Listed here are 8 films with (110) faces together with their mean nearest-neighbour distance, surface energy, density of states near the Fermi level and band gap, as calculated in Quantum ESPRESSO 7.5 at the PBE level.

| crystal | crystal structure | film | mean nearest-neighbour distance (Å) | surface energy (J/m²) | DOS within 0.2 eV of the Fermi level (states/eV per atom) | band gap (eV) |
|---|---|---|---|---|---|---|
| TiN(110) | rock salt | 10.5 Å | 2.0588 | 2.66 | 0.5 | 0.00 |
| AlPd(110) | CsCl type | 4.4 Å | 2.6036 | 1.21 | 0.5 | 0.00 |
| Al2CoRh(110) | P4/mmm | 6.2 Å | 2.4867 | 1.98 | 0.6 | 0.00 |
| LuSe(110) | rock salt | 15.9 Å | 2.7868 | 0.83 | 0.6 | 0.00 |
| TiRu(110) | CsCl type | 8.7 Å | 2.5989 | 2.56 | 0.7 | 0.00 |
| SrHfZn2(110) | P4/mmm | 9.8 Å | 2.9021 | 0.75 | 0.8 | 0.00 |
| ScCu(110) | CsCl type | 18.5 Å | 2.7333 | 1.26 | 0.8 | 0.00 |
| Ru(110) | fcc | 9.4 Å | 2.5897 | 2.83 | 1.4 | 0.00 |

Where the surface energy is higher, the mean nearest-neighbour distance is usually smaller, although the relation is not strict. The tendency does not hold for TiRu(110) and Al2CoRh(110). Although TiRu(110) has a higher surface energy (2.56 J/m², against 1.98 J/m² for Al2CoRh(110)), its mean nearest-neighbour distance of 2.5989 Å is larger than the 2.4867 Å of Al2CoRh(110). Ru(110) has the highest surface energy in the table, at 2.83 J/m², while SrHfZn2(110) has the lowest, at 0.75 J/m².